**Table of bulk modulus, mean nearest-neighbour distance and Young's modulus for crystals of space group P4_2/mnm**

The following 15 crystals of space group P4_2/mnm were calculated with PET-OMat-S. The program was UPET. The table shows their bulk modulus, mean nearest-neighbour distance and Young's modulus. The column for mean atomic mass is taken from the formula alone, not from the calculations.

```
crystal,bulk modulus (GPa),mean atomic mass (u),mean nearest-neighbour distance (Å),Young's modulus (GPa)
SiO2,266,20,1.77,466
TiO2,210,27,1.96,280
HfNb2O6,212,51,2.04,250
Ta2ZnO6,182,58,2.01,210
CaTa2O6,173,55,2.03,202
Ta2PdO6,188,63,2.02,188
TiNi4As2,167,62,2.39,144
NiF2,109,32,2.02,120
MgO,106,20,1.97,107
In3Fe,76,100,2.63,102
ZnO,120,41,1.97,96
Tl3Ru,67,179,2.75,84
MnF2,81,31,2.15,77
ZnS,64,49,2.33,74
ZnSe,52,72,2.46,52
```

A trend is visible. Crystals with a higher bulk modulus mostly show a higher Young's modulus. Compare ZnO and MgO. The bulk modulus of ZnO is higher, at 120 GPa against 106 GPa. Yet its Young's modulus is lower: 96 GPa against 107 GPa. In the series ZnO 96 GPa, ZnS 74 GPa, ZnSe 52 GPa, one element is replaced by the next one down its group. With each step, the Young's modulus decreases.